Calculated band gaps of crystals that contain hafnium

For 11 crystals that contain hafnium, the band gaps were determined by calculation. The method was SCAN and the code was GPAW 26.7.0. Structural relaxation was carried out beforehand at the PBE level. The mean atomic mass listed in the table is obtained from the composition alone and not from the calculations.

\begin{tabular}{lrr}
\hline
crystal & mean atomic mass (u) & band gap (eV) \\
\hline
ZrHfGe2O8 (I-4) & 45.2 & 4.5 \\
Zr3HfO8 (Amm2) & 48.3 & 4.7 \\
HfTiO4 (Cmmm) & 48.4 & 2.4 \\
HfTiO4 (P2/c) & 48.4 & 3.3 \\
HfVO4 (Cmmm) & 48.9 & 0.5 \\
Hf2TiGeO8 (P2) & 50.5 & 3.5 \\
HfGeO4 (P2/c) & 52.5 & 3.8 \\
CaLiLaHf3O9 (P3m1) & 57.7 & 4.1 \\
Hf4H7O (P-43m) & 61.4 & 0.0 \\
HfTiN2 (P4/nmm) & 63.6 & 0.0 \\
HfW2N3 (P-3m1) & 98.0 & 0.0 \\
\hline
\end{tabular}

In broad terms, the mean atomic mass tends to be lower where the band gap is larger. CaLiLaHf3O9 and HfTiO4 (Cmmm) run counter to this tendency. The band gap of CaLiLaHf3O9 (4.1 eV) exceeds that of HfTiO4 (Cmmm) (2.4 eV), whereas the mean atomic mass of CaLiLaHf3O9 (57.7 u) is higher than that of HfTiO4 (Cmmm) (48.4 u). Another deviation concerns HfGeO4 and HfTiO4 (P2/c). Although the band gap of HfGeO4 is larger (3.8 eV versus 3.3 eV), its mean atomic mass is higher (52.5 u versus 48.4 u). The mean band gap is 3.9 eV for the 3 crystals that contain germanium and 1.9 eV for all others.